The following table gives the calculated density and volume per atom of 10 crystals of two elements. The calculations were carried out with BLYP+D3(BJ) in VASP. It should be borne in mind that the mean atomic mass is determined by the chemical formula alone and was not calculated.

```
crystal    structure  density (g/cm³)  mean atomic mass (u)  volume per atom (Å³)
BP       zinc blende              3.0                    21                  11.4
AlFe       CsCl type              6.1                    41                  11.3
Ni2Si           Pnma              7.5                    48                  10.7
KBr        rock salt              2.9                    60                  34.5
Cu3Au     Cu3Au type             12.5                    97                  12.9
YSb        rock salt              6.1                   105                  28.7
InTe       rock salt              6.6                   121                  30.3
SnTe       CsCl type              7.1                   123                  28.9
FePt          P4/mmm             15.1                   125                  13.8
ZnPt3     Cu3Au type             18.1                   163                  14.9
```

The highest density in the table is found for ZnPt3 (18.1 g/cm³), and the lowest density for KBr (2.9 g/cm³). In general, a higher density is accompanied by a higher mean atomic mass, although the relation is not strict.

The tendency does not hold for Ni2Si and YSb. Here Ni2Si has the higher density (7.5 g/cm³, against 6.1 g/cm³ for YSb), but its mean atomic mass, 48 u, is lower than the 105 u found for YSb. YSb is the less dense of the two even though its atoms are heavier. The reason is that they take up more room: the volume per atom is 28.7 Å³ for YSb, against 10.7 Å³ for Ni2Si.